Volume per atom and band gap of crystals of two elements

Each row is one of 20 crystals of two elements. The columns give volume per atom and band gap. Every value was calculated with rVV10, using the unnamed plane-wave code.

| crystal | volume per atom (Å³) | band gap (eV) |
|---|---|---|
| GeSn (Pmma) | 30.72 | 0.0 |
| PdS2 (Pa-3) | 18.14 | 0.0 |
| ZrTe2 (R-3m) | 31.76 | 0.0 |
| PbP (C2/m) | 27.89 | 0.0 |
| NbS2 (Cmcm) | 20.20 | 0.0 |
| ThAu2 (P6/mmm) | 23.59 | 0.0 |
| TaN (WC type) | 11.16 | 0.0 |
| NbN (rock salt) | 11.09 | 0.0 |
| Ge2Te (P2_1/m) | 29.21 | 0.0 |
| ThTe3 (P2_1/m) | 36.51 | 0.3 |
| PbSe (rock salt) | 30.40 | 0.4 |
| HgSe (P3_221) | 27.56 | 0.6 |
| HgS (P3_221) | 25.07 | 1.1 |
| ZrS3 (P2_1/m) | 21.41 | 1.2 |
| MoCl3 (C2/m) | 22.73 | 1.3 |
| AlS (P6_3/mmc) | 22.23 | 1.5 |
| PbO (Pbcm) | 19.97 | 1.8 |
| CdI2 (R-3m) | 36.55 | 2.0 |
| MgO (Pm-3n) | 14.81 | 2.6 |
| TiO2 (Fd-3m) | 24.87 | 3.2 |

No clear trend links the volume per atom to the band gap here. Of the crystals listed, 3 contain tellurium. On average, their volume per atom is 32.49 Å³. For the others it is 22.85 Å³. By volume per atom, HgS and TiO2 are almost equal, at 25.07 Å³ and 24.87 Å³. By band gap, they are not, at 1.1 eV and 3.2 eV.